# Table of band gap and effective electron mass for crystals that contain zinc

This table lists the band gap and effective electron mass of 16 crystals that contain zinc, calculated with GLLB-SC in GPAW. The crystal structures were relaxed with r2SCAN before these calculations. The mean atomic mass is taken from the formula rather than from the calculations.

```
crystal	band gap (eV)	mean atomic mass (u)	electron mass (mₑ)
Zn5HgTe6 (P3m1)	0.95	108	0.073
Zn3HgTe2Se2 (Cm)	0.75	101	0.072
Zn2Hg2SeS3 (P3m1)	0.95	88	0.092
Zn2Cd2TeSe2S (Pmm2)	1.35	84	0.113
ZnCdHgS3 (C2)	1.64	79	0.224
Zn4Te2SeS (P-42m)	1.76	78	0.129
Zn4TeSe3 (P-43m)	1.91	78	0.115
Zn3HgSeS3 (P3m1)	1.81	71	0.147
MgZn3Se4 (P3m1)	2.59	67	0.140
ZnCd2WN4 (Pc)	2.59	66	0.688
Zn4SeS3 (Cm)	3.09	55	0.178
MgZnSeS (P3m1)	3.39	50	0.215
Mg3Zn3Cd2S8 (Cmm2)	3.93	47	0.243
Mg3Zn3Cd2O8 (Cm)	2.18	39	0.354
TiZnN2 (P3m1)	2.22	35	1.965
ZnSiN2 (Pna2_1)	5.23	30	0.343
```

In most cases, the crystals with a higher mean atomic mass show a smaller effective electron mass. ZnCdHgS3 doesn't follow this tendency: its mean atomic mass is higher than that of MgZn3Se4 (79 u against 67 u), yet its effective electron mass is larger (0.224 mₑ against 0.140 mₑ). The effective electron mass ranges from 0.072 mₑ for Zn3HgTe2Se2 up to 1.965 mₑ for TiZnN2.